The table lists 13 films that contain phosphorus. For each crystal it gives the electron affinity and minimum direct gap. All values were calculated with PBE in CP2K 2026.2. Before these calculations, the structures had been relaxed with PBEsol.

| crystal | crystal structure | film | electron affinity (eV) | minimum direct gap (eV) |
|---|---|---|---|---|
| Al2GaInP4(11-20) | R3m | 5.9 Å | 5.07 | 0.554 |
| GaInSbP(11-20) | R3m | 6.4 Å | 4.55 | 0.569 |
| Ga4SbAsP2(11-20) | R3m | 10.0 Å | 4.23 | 0.859 |
| AlIn2SbP2(100) | Imm2 | 10.5 Å | 4.20 | 0.997 |
| GaIn3As2P2(010) | Cm | 10.4 Å | 4.14 | 1.034 |
| Ga2AsP(11-20) | P3m1 | 5.9 Å | 4.53 | 1.381 |
| Ga2InAs2P(100) | Imm2 | 4.0 Å | 3.65 | 1.487 |
| Al6SbAs3P2(10-10) | P31m | 12.0 Å | 3.77 | 1.576 |
| GaP(110) | zinc blende | 15.4 Å | 4.24 | 1.752 |
| GaIn2P3(100) | Imm2 | 4.0 Å | 3.72 | 1.931 |
| AlInAsP(11-20) | R3m | 4.1 Å | 3.79 | 2.061 |
| AlGaPN(11-20) | P3m1 | 3.5 Å | 3.21 | 2.506 |
| Mg2P2O7(110) | C2/m | 5.0 Å | 2.77 | 4.527 |

The electron affinity mostly falls as the minimum direct gap grows. A few crystals may break this pattern. Compare GaP(110) with GaIn3As2P2(010). The minimum direct gap is larger for GaP(110), at 1.752 eV against 1.034 eV. The electron affinity of GaP(110), 4.24 eV, is nevertheless larger than that of GaIn3As2P2(010), 4.14 eV. The largest electron affinity belongs to Al2GaInP4(11-20), with 5.07 eV. The smallest belongs to Mg2P2O7(110), with 2.77 eV.